## Comparing Poisson's ratio, lattice parameter c and Debye temperature across crystals of space group Cc that contain arsenic

For 7 crystals of space group Cc that contain arsenic, we compute the Poisson's ratio, lattice parameter c and Debye temperature with PBEsol, using the unnamed code, and collect the results in the table below.

```
crystal    Poisson's ratio  c (Å)  elastic Debye temperature (K)
CuGe2As3             0.289   6.86                            301
Ga2InAsP2            0.260   6.89                            345
ZnSnAsP              0.269   7.03                            309
GaIn2AsP2            0.277   7.07                            306
CdSnAsP              0.305   7.23                            250
In3AsP2              0.292   7.28                            273
CdPbAsP              0.319   7.40                            203
```

- At 7.40 Å, the lattice parameter c of CdPbAsP is the largest lattice parameter c in the table. The smallest lattice parameter c belongs to CuGe2As3, with 6.86 Å.
- Crystals with a larger lattice parameter c tend to have a lower Debye temperature.
- ZnSnAsP does not follow this trend. Its lattice parameter c is larger than that of CuGe2As3 (7.03 Å against 6.86 Å), but its Debye temperature is higher (309 K against 301 K).

These calculations cannot tell whether every crystal here can actually be made. Some exist only on paper.